Crystals of space group Cmmm: calculated density of states near the Fermi level, density and formation energy

The following table gives calculated values for the density of states near the Fermi level, density and formation energy of 10 crystals of space group Cmmm. The calculations were carried out in CP2K with PBE. Only the mean atomic mass is not a calculated quantity here, as it follows from the formula.

| crystal | mean atomic mass (u) | DOS within 0.2 eV of the Fermi level (states/eV per atom) | density (g/cm³) | formation energy (eV/atom) |
|---|---|---|---|---|
| LuGa2Pd | 105 | 0.5 | 9.05 | -0.666 |
| Ag3Au | 130 | 0.3 | 12.17 | -0.041 |
| TiAl2 | 34 | 0.4 | 3.53 | -0.441 |
| TaSO | 76 | 0.5 | 8.24 | -1.726 |
| MgPd3 | 86 | 0.7 | 9.06 | -0.440 |
| Ga4Sb3As | 90 | 0.5 | 6.50 | 0.130 |
| ZrHf3N4 | 85 | 0.3 | 12.14 | -1.886 |
| Ti2SnO | 58 | 0.4 | 5.90 | -1.163 |
| ZrNbSi2N4 | 37 | 0.4 | 5.55 | -0.399 |
| NbWS4 | 67 | 0.6 | 5.77 | -0.707 |

In most cases, a crystal whose mean atomic mass is higher also has a density that is higher. The tendency does not hold for every pair. Compare LuGa2Pd and ZrHf3N4: LuGa2Pd has the higher mean atomic mass (105 u against 85 u), while its density is lower (9.05 g/cm³ against 12.14 g/cm³).

Although the atoms of LuGa2Pd are heavier on average than those of ZrHf3N4, LuGa2Pd has the lower density. This follows from the volumes per atom, 19.3 Å³ for LuGa2Pd and 11.7 Å³ for ZrHf3N4. Density equals mean atomic mass divided by volume per atom, and here the larger volume outweighs the larger mass. The density ranges from 3.53 g/cm³ for TiAl2 to 12.17 g/cm³ for Ag3Au.